### Calculated mean nearest-neighbour distance and minimum direct gap: crystals of four elements

Calculated mean nearest-neighbour distance and minimum direct gap are given here for 12 crystals of four elements. The method is r2SCANh, and the program is VASP. The mean atomic mass is taken from the formula, not from the calculations.

```json
[
  {"crystal": "Ca2NbAlO6", "structure": "Fm-3m", "mean nearest-neighbour distance (Å)": 2.045, "mean atomic mass (u)": 30, "minimum direct gap (eV)": 4.35},
  {"crystal": "HfZnCu2S4", "structure": "I-4", "mean nearest-neighbour distance (Å)": 2.329, "mean atomic mass (u)": 62, "minimum direct gap (eV)": 2.60},
  {"crystal": "CdCu2SnS4", "structure": "I-42m", "mean nearest-neighbour distance (Å)": 2.359, "mean atomic mass (u)": 61, "minimum direct gap (eV)": 1.01},
  {"crystal": "In2AgAsSe2", "structure": "I-4m2", "mean nearest-neighbour distance (Å)": 2.626, "mean atomic mass (u)": 95, "minimum direct gap (eV)": 0.59},
  {"crystal": "CdCu2SiTe4", "structure": "I-42m", "mean nearest-neighbour distance (Å)": 2.587, "mean atomic mass (u)": 97, "minimum direct gap (eV)": 1.32},
  {"crystal": "Sc2AgAsSe2", "structure": "I-4m2", "mean nearest-neighbour distance (Å)": 2.600, "mean atomic mass (u)": 72, "minimum direct gap (eV)": 2.45},
  {"crystal": "Mg2NbAlO6", "structure": "Fm-3m", "mean nearest-neighbour distance (Å)": 2.009, "mean atomic mass (u)": 26, "minimum direct gap (eV)": 3.23},
  {"crystal": "NbAlPb2O6", "structure": "Fm-3m", "mean nearest-neighbour distance (Å)": 2.099, "mean atomic mass (u)": 63, "minimum direct gap (eV)": 4.06},
  {"crystal": "Sr2NbAlO6", "structure": "Fm-3m", "mean nearest-neighbour distance (Å)": 2.082, "mean atomic mass (u)": 39, "minimum direct gap (eV)": 4.34},
  {"crystal": "Li2CdSiTe4", "structure": "I-42m", "mean nearest-neighbour distance (Å)": 2.613, "mean atomic mass (u)": 83, "minimum direct gap (eV)": 2.19},
  {"crystal": "Li2CdSnS4", "structure": "I-42m", "mean nearest-neighbour distance (Å)": 2.423, "mean atomic mass (u)": 47, "minimum direct gap (eV)": 3.05},
  {"crystal": "CdAu2SiTe4", "structure": "I-42m", "mean nearest-neighbour distance (Å)": 2.626, "mean atomic mass (u)": 131, "minimum direct gap (eV)": 0.40}
]
```

- The minimum direct gap is largest for Ca2NbAlO6 (4.35 eV). It is smallest for CdAu2SiTe4 (0.40 eV).
- A larger mean nearest-neighbour distance mostly goes with a smaller minimum direct gap. This is a tendency, not a strict rule.
- The tendency fails for Sc2AgAsSe2 and CdCu2SnS4. The mean nearest-neighbour distance is 2.600 Å for Sc2AgAsSe2 and 2.359 Å for CdCu2SnS4. The minimum direct gap is 2.45 eV for Sc2AgAsSe2 and 1.01 eV for CdCu2SnS4, so that of Sc2AgAsSe2 is larger.
- The tendency also fails for Sr2NbAlO6 and Mg2NbAlO6. Sr2NbAlO6 has the larger mean nearest-neighbour distance, with 2.082 Å compared with 2.009 Å. Its minimum direct gap of 4.34 eV is nonetheless larger than the value of 3.23 eV for Mg2NbAlO6.
- The 4 crystals that contain niobium have a mean minimum direct gap of 3.99 eV. For the others the mean is 1.70 eV.